Change in volume per atom and density of states near the Fermi level across nitrogen-doped crystals

This table lists 7 nitrogen-doped crystals. For each one it gives the change in volume per atom and density of states near the Fermi level. All values were calculated with PBE in the unnamed code.

\begin{tabular}{lrrrr}
\hline
crystal & crystal structure & defect & change in volume (\%) & DOS within 0.4 eV of the Fermi level (states/eV per atom) \\
\hline
Si3Ge2SnC2 & P3m1 & N-doped, cell of 32 atoms & 2.4 & 0.114 \\
HfTa3C4 & R-3m & N-doped, +3\% biaxial strain in the (111) plane, cell of 32 atoms & -0.1 & 0.323 \\
Si2GeC & P3m1 & N-doped, cell of 36 atoms & 0.6 & 0.212 \\
TaMoC2 & P-6m2 & N-doped, cell of 48 atoms & -0.2 & 0.482 \\
La4Se3S & Pm-3m & N-doped, cell of 32 atoms & -1.2 & 0.596 \\
HfWO4 & Pc & N-doped, cell of 24 atoms & 0.4 & 0.379 \\
Si3GeSn2C4 & P3m1 & N-doped, cell of 40 atoms & 0.3 & 0.128 \\
\hline
\end{tabular}

For the change in volume per atom, the two ends are N-doped Si3Ge2SnC2 at 2.4 % and N-doped La4Se3S at -1.2 %. Put the change in volume per atom next to the density of states near the Fermi level. Mostly, when one goes up, the other goes down. But look at N-doped Si2GeC and N-doped Si3GeSn2C4. N-doped Si2GeC has the larger change in volume per atom, 0.6 % against 0.3 %. Yet its density of states near the Fermi level is higher: 0.212 states/eV per atom against 0.128 states/eV per atom. Mean change in volume per atom: 1.1 % for the 3 crystals that contain germanium, -0.3 % for the others.